# Films that contain cobalt: mean nearest-neighbour distance and surface energy

Below are mean nearest-neighbour distance and surface energy of 11 films that contain cobalt, all computed with PET-OMat-S in UPET 0.3.1.

| crystal | crystal structure | film | mean nearest-neighbour distance (Å) | surface energy (J/m²) |
|---|---|---|---|---|
| CoRu3(100) | Imm2 | 4.0 Å | 2.47 | 2.878 |
| TiFe3Co2(100) | Cmmm | 6.0 Å | 2.47 | 2.330 |
| CoPd(100) | Pmmn | 7.9 Å | 2.45 | 1.772 |
| MnCo(110) | CsCl type | 6.0 Å | 2.42 | 2.424 |
| VAlCo2(110) | Heusler | 8.0 Å | 2.40 | 2.192 |
| Al2CoNi(001) | P2_1 | 13.7 Å | 2.39 | 2.462 |
| CoNi(11-20) | WC type | 3.7 Å | 2.34 | 2.493 |
| CoSbS(001) | P2_13 | 8.6 Å | 2.30 | 0.768 |
| CoNiSi4(100) | P4/nmm | 3.8 Å | 2.27 | 1.421 |
| Co2PBr(11-20) | P-6m2 | 6.5 Å | 2.22 | 0.580 |
| CoW2B2(100) | Immm | 9.5 Å | 2.07 | 3.978 |

The surface energy is highest for CoW2B2(100), at 3.978 J/m², and lowest for Co2PBr(11-20), at 0.580 J/m². Sorting by mean nearest-neighbour distance leaves the surface energy without a clear pattern.